Overview of maximum shift of a host atom and defect formation energy for nitrogen vacancies

The table below gives the maximum shift of a host atom and defect formation energy of 8 nitrogen vacancies, all calculated with SevenNet-0+D3(BJ) in SevenNet.

```
crystal   crystal structure                                                                              defect  max. shift of a host atom (Å)  defect formation energy (eV)
Si3N4                 I-43d                                                         N vacancy, cell of 27 atoms                          0.138                         5.430
AlGaPN                 P3m1  N vacancy (next to 4 Al), −1% biaxial strain in the (0001) plane, cell of 31 atoms                          0.143                         4.539
TiSiN2O                  Cc                                 N vacancy (next to 2 Si and 1 Ti), cell of 29 atoms                          0.226                         4.366
Al2PN                   R3m                                                         N vacancy, cell of 27 atoms                          0.339                         3.950
Si3Ge3N8                 Pm                                           N vacancy (site 6 of 8), cell of 27 atoms                          0.195                         3.191
Hf3N4                 I-43d                                                         N vacancy, cell of 27 atoms                          0.186                         2.683
AlIn3N4               P-43m                                                         N vacancy, cell of 31 atoms                          0.342                         2.024
AgNO2                  Imm2                                                         N vacancy, cell of 31 atoms                          1.232                         1.230
```

The table suggests that the maximum shift of a host atom tends to be smaller in crystals whose defect formation energy is higher, at least as a rule. There are exceptions, such as the N vacancy in TiSiN2O compared with the N vacancy in Hf3N4. The defect formation energy is higher for the N vacancy in TiSiN2O, at 4.366 eV rather than 2.683 eV, and yet the maximum shift of a host atom is larger, at 0.226 Å rather than 0.186 Å. The 3 crystals that contain silicon have a mean defect formation energy of 4.329 eV, compared with 2.885 eV for the rest. The defect formation energy is highest for the N vacancy in Si3N4, at 5.430 eV, and lowest for the N vacancy in AgNO2, at 1.230 eV. The defects are all neutral, and their energies refer to atoms exchanged with the pure elements.